# Point defects in crystals that contain aluminium: change in volume per atom, maximum atomic spin moment and distance to the site's neighbours

For 6 point defects in crystals that contain aluminium, we calculated the change in volume per atom, maximum atomic spin moment and distance to the site's neighbours with LDA, using VASP. The results are collected in the table below.

| crystal | crystal structure | defect | change in volume (%) | max. spin moment of an atom (μB) | mean distance to neighbours (Å) |
|---|---|---|---|---|---|
| GaAlN2 | P-4m2 | Ge-doped, cell of 32 atoms | 5.3 | 0.27 | 2.2577 |
| AlGa2InO6 | R3 | Pb-doped, cell of 40 atoms | 1.6 | 0.23 | 2.2901 |
| Al2O3 | R-3c | Zn-doped, cell of 40 atoms | 1.2 | 0.13 | 2.0171 |
| TaMnAlRu | F-43m | 25% Cu | 0.5 | 0.00 | 2.6292 |
| Al8Co3Ir5 | Amm2 | 10% Pd | 0.3 | 0.03 | 2.5694 |
| AlCu | R-3m | Fe-doped, cell of 32 atoms | −0.9 | 0.93 | 2.6155 |

In most cases, the crystal with the larger distance to the site's neighbours has the smaller change in volume per atom. An example that does not fit is Ge-doped GaAlN2, whose distance to the site's neighbours (2.2577 Å) is larger than that of Zn-doped Al2O3 (2.0171 Å), although its change in volume per atom (5.3 %) is larger than that of Zn-doped Al2O3 (1.2 %).